## Elastic constant C44, elastic constant C12, volume per atom and minimum optical phonon frequency for a set of crystals of space group R3m

For 9 crystals of space group R3m, the elastic constant C44, elastic constant C12, volume per atom and minimum optical phonon frequency were calculated with SevenNet-l3i5, using SevenNet 0.13.0, and are collected in the table below.

| crystal | C44 (GPa) | C12 (GPa) | volume per atom (Å³) | min. optical phonon at Γ (cm⁻¹) |
|---|---|---|---|---|
| Al2TeC | 13 | 59.53 | 18.5 | 97 |
| Hf2TaNb2C5 | 186 | 158.66 | 11.8 | 72 |
| CoNiRu2Si8 | 51 | 138.37 | 13.9 | 72 |
| MgHfZn3O6 | 47 | 126.38 | 12.3 | 56 |
| Al5As3P2 | 30 | 54.05 | 22.3 | 52 |
| MgPbTeSe | 23 | 32.35 | 28.4 | 50 |
| BaSrIN | 15 | 28.28 | 30.3 | 49 |
| Ga3In4As7 | 22 | 34.45 | 27.1 | 26 |
| ZrSnPb2O6 | 35 | 84.18 | 14.8 | -94 |

Of the crystals in the table, Hf2TaNb2C5 has the highest elastic constant C12 (158.66 GPa) and BaSrIN has the lowest elastic constant C12 (28.28 GPa). As a tendency, a higher elastic constant C12 goes with a smaller volume per atom. A few crystals may depart from it. Compare CoNiRu2Si8 with MgHfZn3O6: the elastic constant C12 is higher for CoNiRu2Si8 (138.37 GPa) than for MgHfZn3O6 (126.38 GPa), while the volume per atom of CoNiRu2Si8 (13.9 Å³) is larger than that of MgHfZn3O6 (12.3 Å³). This is an exception to the tendency. When the table lists a phonon frequency below zero, that frequency is in fact imaginary, which tells us that the structure is not stable in this form.